# Point defects in crystals that contain selenium: calculated substitution energy and distance to the site's neighbours

Listed below are 11 point defects in crystals that contain selenium together with their substitution energy and distance to the site's neighbours, as calculated with LDA in the unnamed code.

```
crystal,crystal structure,defect,substitution energy (eV),mean distance to neighbours (Å)
TaSe2,P6_3/mmc,"Bi-doped, cell of 24 atoms",3.61,2.80
W2Se3S,P3m1,"Sb-doped, cell of 24 atoms",2.12,2.73
GeSnSeS3,C2/m,"As-doped, cell of 24 atoms",1.58,2.63
Mg3Cd5Te6Se2,R3m,"As-doped, cell of 48 atoms",1.42,2.54
ZrHfAs3Se,Cmm2,"Si-doped, +3% biaxial strain in the (110) plane, cell of 24 atoms",1.40,2.83
HgSe,R3m,"P-doped, −1.2% biaxial strain in the (111) plane, cell of 32 atoms",0.93,2.43
ZnCdTeSe,R3m,"Ga-doped, cell of 28 atoms",0.77,2.65
Li3PSeS3,Cm,"Cl-doped, cell of 64 atoms",-0.65,2.41
CsAg4Se3,P4/mmm,"Cl-doped, cell of 32 atoms",-1.27,2.86
Mg4P2Se,P4/mmm,"Cl-doped, cell of 28 atoms",-1.34,2.66
Cr2CuSe4,spinel,"Ti-doped, cell of 28 atoms",-2.04,2.52
```

The substitution energy spans a range from -2.04 eV for Ti-doped Cr2CuSe4 to 3.61 eV for Bi-doped TaSe2. The substitution energy does not follow the distance to the site's neighbours in any recognisable way across this set. All defects considered here are neutral. Their energies are given for atoms exchanged with the pure elements.